## Films that contain antimony: calculated surface energy and mean nearest-neighbour distance

For 13 films that contain antimony, the table gives the surface energy and mean nearest-neighbour distance as we calculate them with PET-OMat-S, using UPET.

| crystal | crystal structure | film | surface energy (J/m²) | mean nearest-neighbour distance (Å) |
|---|---|---|---|---|
| InB3Sb2P2(11-20) | R3m | 9.3 Å | 0.6 | 2.1244 |
| GaBSb2(11-20) | R3m | 4.0 Å | 0.4 | 2.3306 |
| AlIn2Sb2N(11-20) | P3m1 | 4.1 Å | 0.1 | 2.3443 |
| VFeSb(110) | half-Heusler | 10.1 Å | 1.6 | 2.4458 |
| TaFeSb(110) | half-Heusler | 6.2 Å | 1.9 | 2.5154 |
| CdNiSb4(001) | P2_1/c | 6.6 Å | 0.3 | 2.5828 |
| GdFe2Sb2(101) | I4/mmm | 3.8 Å | 0.7 | 2.6278 |
| Al3GaSb4(11-20) | R3m | 11.0 Å | 0.5 | 2.6805 |
| AlGa2InSb4(11-20) | R3m | 8.8 Å | 0.4 | 2.7071 |
| GaInSb2(11-20) | P3m1 | 8.9 Å | 0.3 | 2.7261 |
| TiCrSb2(10-10) | P-3m1 | 14.0 Å | 0.9 | 2.7337 |
| BiSb3Te5Se(010) | Cm | 8.5 Å | 0.2 | 2.7901 |
| Sb3Te2(11-20) | R-3m | 10.5 Å | 0.4 | 2.9710 |

The surface energy is highest for TaFeSb(110), at 1.9 J/m², and lowest for AlIn2Sb2N(11-20), at 0.1 J/m². Sorting by mean nearest-neighbour distance leaves the surface energy without a clear pattern. The 3 crystals that contain iron have a mean surface energy of 1.4 J/m², the others one of 0.4 J/m².